Table of elastic constant C12, minimum optical phonon frequency and mean nearest-neighbour distance for crystals that contain zirconium

Below are 6 crystals that contain zirconium with their elastic constant C12, minimum optical phonon frequency and mean nearest-neighbour distance, all computed with rev-vdW-DF2 using VASP 6.6.1.

| crystal | C12 (GPa) | min. optical phonon at Γ (cm⁻¹) | mean nearest-neighbour distance (Å) |
|---|---|---|---|
| ZrPbBr6 (P312) | 11.71 | 10.95 | 2.6932 |
| ZrSeS (P-3m1) | 22.61 | 28.33 | 2.6084 |
| ZrSeS (P3m1) | 24.91 | 114.68 | 2.6082 |
| Zr2TiVS8 (P-3m1) | 29.38 | −142.30 | 2.4849 |
| ZrSO (P3m1) | 76.15 | 205.27 | 2.2736 |
| ZrSiC2 (P-6m2) | 232.06 | −388.62 | 2.0272 |

The elastic constant C12 ranges from 11.71 GPa for ZrPbBr6 to 232.06 GPa for ZrSiC2. Ranking by mean nearest-neighbour distance gives the exact reverse of the ranking by elastic constant C12, with no exceptions.

Negative entries in the phonon table mark imaginary frequencies. They show that the structure is not stable as given.